The table holds calculated lattice parameter b and lattice parameter a of 9 crystals of space group P2_1/c that contain selenium. Method: PET-MAD-S 1.6. Program: UPET 0.3.1.

| crystal | b (Å) | a (Å) |
|---|---|---|
| TaSeN | 5.661 | 5.748 |
| IrSnSe | 6.371 | 6.439 |
| HfSe2 | 6.562 | 6.469 |
| ZrSe2 | 6.600 | 6.539 |
| CoAuSe4 | 5.886 | 6.701 |
| SnPSe3 | 7.745 | 6.925 |
| SrPSe3 | 7.876 | 7.041 |
| ZrHfSe4 | 6.609 | 7.134 |
| La2Se2O | 7.465 | 8.975 |

La2Se2O has the largest lattice parameter a in the table, 8.975 Å. The smallest lattice parameter a belongs to TaSeN, with 5.748 Å. Sorted by lattice parameter a, the crystals show a mostly rising lattice parameter b. A crystal with a larger lattice parameter a usually has a larger lattice parameter b. Compare CoAuSe4 and HfSe2. For CoAuSe4, the lattice parameter a is 6.701 Å, for HfSe2 it is 6.469 Å. So the lattice parameter a of CoAuSe4 is larger. But the lattice parameter b of CoAuSe4, 5.886 Å, is smaller than that of HfSe2, 6.562 Å. ZrHfSe4 and SnPSe3 form a further exception. ZrHfSe4 has the larger lattice parameter a (7.134 Å, with 6.925 Å for SnPSe3). Its lattice parameter b is nevertheless smaller (6.609 Å, with 7.745 Å for SnPSe3).